Using the unnamed code with r2SCAN+D3(BJ)-ATM, I calculated the change in volume per atom, distance to the site's neighbours and gap between filled and empty levels of 8 point defects in crystals that contain lithium, and these are the values.

\begin{tabular}{lrrrrr}
\hline
crystal & crystal structure & defect & change in volume (\%) & mean distance to neighbours (Å) & gap between filled and empty levels (eV) \\
\hline
LiNbO2 & P6\_3/mmc & P-doped, cell of 32 atoms & 5.47 & 2.3138 & 0.0 \\
Li3P & P6\_3/mmc & 25\% Ge, +2\% biaxial strain in the (0001) plane & 2.34 & 2.7280 & 0.0 \\
LiCl & rock salt & Zn-doped, cell of 54 atoms & 1.76 & 2.6797 & 0.8 \\
LiZrAlPd & F-43m & Mg-doped, cell of 32 atoms & 1.27 & 2.7921 & 0.0 \\
Li2CdGeSe4 & I-42m & In-doped, cell of 40 atoms & 0.88 & 2.6367 & 0.0 \\
LiNbO3 & R-3 & Sn-doped, cell of 40 atoms & 0.61 & 2.0682 & 0.0 \\
LiNb3O8 & Cmcm & Zn-doped, cell of 48 atoms & 0.19 & 1.8562 & 0.0 \\
LiTaO3 & R3c & Au-doped, cell of 70 atoms & -0.30 & 1.9948 & 2.2 \\
\hline
\end{tabular}

As a tendency, I see a larger distance to the site's neighbours in the crystals whose change in volume per atom is larger. Compared with Mg-doped LiZrAlPd, P-doped LiNbO2 has a larger change in volume per atom (5.47 % against 1.27 %) and still a distance to the site's neighbours that is smaller (2.3138 Å against 2.7921 Å). The largest change in volume per atom I found is that of P-doped LiNbO2 (5.47 %). The smallest change in volume per atom is that of Au-doped LiTaO3 (-0.30 %).